Logged here are 6 crystals of space group P2_13 with their band gaps, computed at the MS2 level using GPAW. Before these calculations, all structures were relaxed with PBEsol. The column of mean atomic mass comes from the chemical formula, not from the calculations.

| crystal | band gap (eV) | mean atomic mass (u) |
|---|---|---|
| CrSi | 0.00 | 40.0 |
| MnSi | 0.00 | 41.5 |
| FeSi | 0.62 | 42.0 |
| CoSi | 0.00 | 43.5 |
| ZrSO | 2.83 | 46.4 |
| CoSbS | 0.92 | 70.9 |

There is a general tendency in the table for a larger band gap to go with a higher mean atomic mass, although it does not hold for every pair. It does not hold for FeSi against CoSi: band gap 0.62 eV against 0.00 eV, but mean atomic mass 42.0 u against 43.5 u, so the mean atomic mass of FeSi is lower.